A table of 7 sheets that contain cadmium is given below, with the electron affinity, minimum direct gap and ionisation energy of each. These quantities were computed with r2SCAN+rVV10, and VASP was used for the calculations. Before these calculations, the crystal structures had been relaxed with PBE+D3(BJ).

```
crystal                               form  electron affinity (eV)  minimum direct gap (eV)  ionisation energy (eV)
CdCl2     turned 180°, Cl over a deeper Cl                    3.99                     4.38                    8.37
CdHgBr4                           2 layers                    4.90                     2.43                    7.33
CdGeI4                            3 layers                    3.87                     2.59                    6.05
CdF2                 turned 180°, F over F                    5.03                     4.22                    9.25
CdI2                              4 layers                    3.99                     2.75                    6.57
MgCdCl4                       single layer                    3.40                     4.93                    8.29
Sc2CdSe4                      single layer                    4.10                     1.69                    5.67
```

When the crystals are compared in pairs, the one with the larger minimum direct gap usually also has the higher ionisation energy. The trend does not hold everywhere. Compared with CdF2, MgCdCl4 has a larger minimum direct gap (4.93 eV against 4.22 eV), but its ionisation energy is lower (8.29 eV against 9.25 eV).